# Lattice parameter c, band gap and volume per atom of crystals of space group P6_222 that contain oxygen

The table below gives the lattice parameter c, band gap and volume per atom of 11 crystals of space group P6_222 that contain oxygen, calculated with PBEsol in VASP 6.6.1. The mean atomic mass listed here requires no calculation beyond averaging the atomic masses in the formula.

| crystal | c (Å) | mean atomic mass (u) | band gap (eV) | volume per atom (Å³) |
|---|---|---|---|---|
| CaSO4 | 6.26 | 22.7 | 5.8 | 14.64 |
| YPO4 | 6.22 | 30.6 | 5.5 | 14.07 |
| SiO2 | 5.57 | 20.0 | 5.5 | 13.86 |
| LuPO4 | 6.19 | 45.0 | 5.3 | 13.62 |
| LaPO4 | 6.42 | 39.0 | 5.2 | 16.02 |
| HfO2 | 6.73 | 70.2 | 4.5 | 24.31 |
| CaSeO4 | 6.60 | 30.5 | 3.7 | 16.38 |
| TiO2 | 6.27 | 26.6 | 3.4 | 19.71 |
| CaTeO4 | 7.11 | 38.6 | 2.4 | 18.34 |
| SnO2 | 6.59 | 50.2 | 1.9 | 22.67 |
| NdPO4 | 6.32 | 39.9 | 0.4 | 15.18 |

At 24.31 Å³, the volume per atom of HfO2 exceeds that of every other entry, and at 13.62 Å³, the volume per atom of LuPO4 is below all the rest. As a rule, though not without exceptions, the crystals with a larger volume per atom are also those with a larger lattice parameter c. TiO2 and LaPO4 illustrate an exception: the volume per atom of TiO2 (19.71 Å³) is larger than that of LaPO4 (16.02 Å³), but the lattice parameter c of TiO2 (6.27 Å) is smaller than that of LaPO4 (6.42 Å). In the series CaSO4 14.64 Å³, CaSeO4 16.38 Å³, CaTeO4 18.34 Å³, where one element is swapped for the next one down its group, every step brings a rise in the volume per atom. If the table is divided according to whether the crystals contain phosphorus, the 4 that do have a mean volume per atom of 14.72 Å³ and the rest 18.56 Å³.